The table below collects the density, formation energy and volume per atom for 12 crystals of space group Imma, computed with PBE in GPAW. Mean atomic mass is different: there is no calculation behind it, just the chemical formula.

| crystal | density (g/cm³) | formation energy (eV/atom) | mean atomic mass (u) | volume per atom (Å³) |
|---|---|---|---|---|
| NbVC2 | 6.823 | -0.50 | 42 | 10.213 |
| TaNbC2 | 11.022 | -0.65 | 74 | 11.219 |
| Hf2GeN4 | 9.171 | -0.86 | 69 | 12.562 |
| SrHfO3 | 7.428 | -3.33 | 63 | 14.044 |
| W2Si3Ge | 10.272 | -0.21 | 87 | 14.133 |
| LiCuPt | 9.543 | -0.33 | 89 | 15.404 |
| ZrVZn | 6.830 | -0.10 | 69 | 16.820 |
| LaMnCo | 8.049 | 0.05 | 84 | 17.383 |
| LaMnCu | 7.417 | 0.11 | 86 | 19.209 |
| GaTlAu | 11.633 | -0.07 | 157 | 22.414 |
| Ag2BrCl | 5.848 | -0.41 | 83 | 23.503 |
| GeSnTe2 | 6.205 | -0.16 | 112 | 29.873 |

As a rough rule in this table, a larger volume per atom goes along with a higher mean atomic mass, with some exceptions. One exception is Ag2BrCl against LiCuPt: Ag2BrCl has the larger volume per atom (23.503 Å³ against 15.404 Å³), yet its mean atomic mass is lower, 83 u against 89 u.

Next, SrHfO3 and TaNbC2 give us one more exception. Even though SrHfO3 has the larger volume per atom (14.044 Å³, compared with 11.219 Å³ for TaNbC2), the mean atomic mass of SrHfO3 is lower, at 63 u against 74 u. Of all the crystals here, GeSnTe2 gives the largest volume per atom, 29.873 Å³, and NbVC2 the smallest volume per atom, 10.213 Å³.

Measured volumes are usually a little smaller than those from PBE, so its densities are slightly too low.